**Maximum gap near the Fermi level and maximum atomic spin moment of point defects in crystals that contain hafnium**

We report maximum gap near the Fermi level and maximum atomic spin moment of 7 point defects in crystals that contain hafnium, all computed with PBEsol using Quantum ESPRESSO 7.5. Before these calculations, each structure was relaxed with PBE.

| crystal | crystal structure | defect | max. gap near the Fermi level (eV) | max. spin moment of an atom (μB) |
|---|---|---|---|---|
| ZrHfO4 | P-4m2 | N-doped, cell of 24 atoms | 2.92 | 0.503 |
| KLiHfN2 | P-4m2 | Hf vacancy, cell of 29 atoms | 1.70 | 0.434 |
| ZrHf2N4 | Pm | F interstitial, cell of 29 atoms | 1.84 | 0.420 |
| ZrHf3O8 | Pmm2 | Ta-doped, cell of 24 atoms | 3.90 | 0.339 |
| Hf3GeO8 | C2 | Hf vacancy (site 1 of 2), cell of 23 atoms | 2.69 | 0.289 |
| HfSiO4 | I-4m2 | Al-doped, +1% biaxial strain in the (001) plane, cell of 24 atoms | 4.65 | 0.113 |
| HfO2 | I4_1/amd | Sc-doped, cell of 30 atoms | 4.43 | 0.076 |

Extremes of maximum gap near the Fermi level: Al-doped HfSiO4 at 4.65 eV and the Hf vacancy in KLiHfN2 at 1.70 eV. Maximum gap near the Fermi level and maximum atomic spin moment tend to move in opposite directions across the table. Counter to this, the maximum atomic spin moment of N-doped ZrHfO4 (0.503 μB) is larger than that of the F interstitial in ZrHf2N4 (0.420 μB), although N-doped ZrHfO4 has the larger maximum gap near the Fermi level (2.92 eV against 1.84 eV).